## Density of states near the Fermi level and maximum atomic spin moment for hafnium-doped crystals

The table lists density of states near the Fermi level and maximum atomic spin moment for 9 hafnium-doped crystals, calculated with PBEsol in the unnamed plane-wave code.

```
crystal    crystal structure                             defect  DOS within 0.4 eV of the Fermi level (states/eV per atom)  max. spin moment of an atom (μB)
ZrTiF6                 Fm-3m         Hf-doped, cell of 32 atoms                                                       0.47                              1.22
TiAu2                 I4/mmm         Hf-doped, cell of 27 atoms                                                       0.65                              0.33
LaNiO3                  R-3c         Hf-doped, cell of 40 atoms                                                       0.39                              0.00
VS2                        –  Hf-doped, sheet, cell of 36 atoms                                                       0.55                              0.44
ThCr2Si2              I4/mmm         Hf-doped, cell of 25 atoms                                                       0.81                              1.88
ScMnAsO               P4/nmm         Hf-doped, cell of 32 atoms                                                       0.36                              1.67
Co                       fcc         Hf-doped, cell of 27 atoms                                                       1.14                              1.67
TaCo2            cubic Laves         Hf-doped, cell of 24 atoms                                                       1.36                              0.37
ZrTiCoSi2              I-4m2         Hf-doped, cell of 25 atoms                                                       0.85                              0.62
```

The maximum atomic spin moment does not follow the density of states near the Fermi level in any clear way here. Of all crystals here, Hf-doped ThCr2Si2 has the largest maximum atomic spin moment and Hf-doped LaNiO3 the smallest.